## Density of states near the Fermi level and degree of spin polarisation near the Fermi level of crystals of two elements

The values in the table were obtained from PBE calculations in the unnamed plane-wave code and cover the density of states near the Fermi level and degree of spin polarisation near the Fermi level of 17 crystals of two elements.

| crystal | structure | DOS within 0.2 eV of the Fermi level (states/eV per atom) | degree of spin polarisation (%) |
|---|---|---|---|
| DyEr | WC type | 6.4 | 72.33 |
| ErLu | WC type | 4.4 | 67.16 |
| ZnNi4 | R-3m | 1.4 | 63.18 |
| Fe4Co3 | R-3m | 1.1 | 60.85 |
| MnHg | CsCl type | 0.8 | 58.73 |
| FePb | P2_13 | 1.1 | 55.04 |
| FePt | R-3m | 0.8 | 54.39 |
| Co2B | I4/mcm | 1.0 | 48.54 |
| Mn2Ni5 | Immm | 1.0 | 45.89 |
| Ni3Ir | R-3m | 1.7 | 42.85 |
| Co3Ir | R-3m | 1.3 | 39.59 |
| CrSb2 | I4/mcm | 0.5 | 34.78 |
| Co3Ge2 | P-6m2 | 0.9 | 32.11 |
| Fe2B | I4/mcm | 0.8 | 19.58 |
| Co3W | P6_3/mmc | 0.7 | 16.94 |
| Fe4Co | I4/m | 0.6 | 7.91 |
| CrSb2 | Pnnm | 0.5 | 6.70 |

In this set, the degree of spin polarisation near the Fermi level was highest for DyEr, with 72.33 %, and lowest for CrSb2 (Pnnm), with 6.70 %. On the whole, the degree of spin polarisation near the Fermi level was higher where the density of states near the Fermi level was higher, although the tendency was not strict. Comparing Co3Ir with MnHg went against the tendency: the density of states near the Fermi level of Co3Ir was higher (1.3 states/eV per atom against 0.8 states/eV per atom), yet its degree of spin polarisation near the Fermi level was lower (39.59 % against 58.73 %).